Calculated formation energy, volume per atom and effective electron mass of crystals of space group R3m

The following table holds the formation energy, volume per atom and effective electron mass of 12 crystals of space group R3m. The values come from calculations in Quantum ESPRESSO with PBEsol. The calculations say nothing about whether every crystal here can be made. Some have so far existed only on paper.

| crystal | formation energy (eV/atom) | volume per atom (Å³) | electron mass (mₑ) |
|---|---|---|---|
| GeC | 0.3653 | 11.877 | 0.350 |
| NaGeNO | -0.2165 | 17.523 | 0.293 |
| Tl3BiSe3 | -0.3016 | 29.426 | 0.410 |
| Ga4As3P | -0.3281 | 22.022 | 0.047 |
| ZnCd4Te5 | -0.3607 | 33.047 | 0.060 |
| Al7As6P | -0.4527 | 22.531 | 0.316 |
| Zn5Cd2Se7 | -0.6115 | 23.904 | 0.077 |
| HfSi2N4 | -1.1140 | 10.050 | 0.320 |
| Sn4SeSO6 | -1.2553 | 16.718 | 0.268 |
| BaSrBrN | -1.3902 | 25.953 | 0.573 |
| BaSrNF | -1.8723 | 20.428 | 0.682 |
| ZnAlGa3CdO8 | -1.9771 | 10.709 | 0.243 |

The volume per atom is largest for ZnCd4Te5, at 33.047 Å³, and smallest for HfSi2N4, at 10.050 Å³. In this set, the formation energy does not follow the volume per atom in any clear way. Averaged over the 3 crystals that contain oxygen, the volume per atom is 14.983 Å³. For the remaining crystals it is 22.138 Å³.